# Table: distance to the site's neighbours and change in volume per atom, point defects in crystals that contain copper

The table lists distance to the site's neighbours and change in volume per atom for 10 point defects in crystals that contain copper, all calculated with MACE-MPA-0 in MACE 0.3.16.

| crystal | crystal structure | defect | mean distance to neighbours (Å) | change in volume (%) |
|---|---|---|---|---|
| LuCu2O4 | I4_1/a | Hg-doped, cell of 28 atoms | 2.24 | 3.64 |
| AlNiCu | P3m1 | Pt-doped, cell of 27 atoms | 2.65 | 1.74 |
| Al2CuAsSe2 | I-4m2 | Sb-doped, cell of 30 atoms | 2.57 | 1.71 |
| Al2Cu | I4/mcm | 6.25% Mg | 2.68 | 1.65 |
| MnCu2SnS4 | I-42m | 25% Pd | 2.42 | 1.31 |
| Ti3Ta3Cu2Ru4 | P-3m1 | 16.7% Sc | 2.91 | 1.14 |
| Ti2Cu | I4/mmm | 11.1% Au | 2.82 | 1.10 |
| ZrCuSi2 | P4/nmm | Al-doped, cell of 32 atoms | 2.75 | 0.40 |
| Ga2CuAgSe4 | I-4 | Zn-doped, cell of 32 atoms | 2.53 | -0.88 |
| ThCu2 | P6/mmm | 16.7% Co | 2.52 | -2.09 |

Between the distance to the site's neighbours and the change in volume per atom there is no clear connection in this set. Range of distance to the site's neighbours: from 2.24 Å for Hg-doped LuCu2O4 up to 2.91 Å for Ti3Ta3Cu2Ru4 with 16.7% Sc.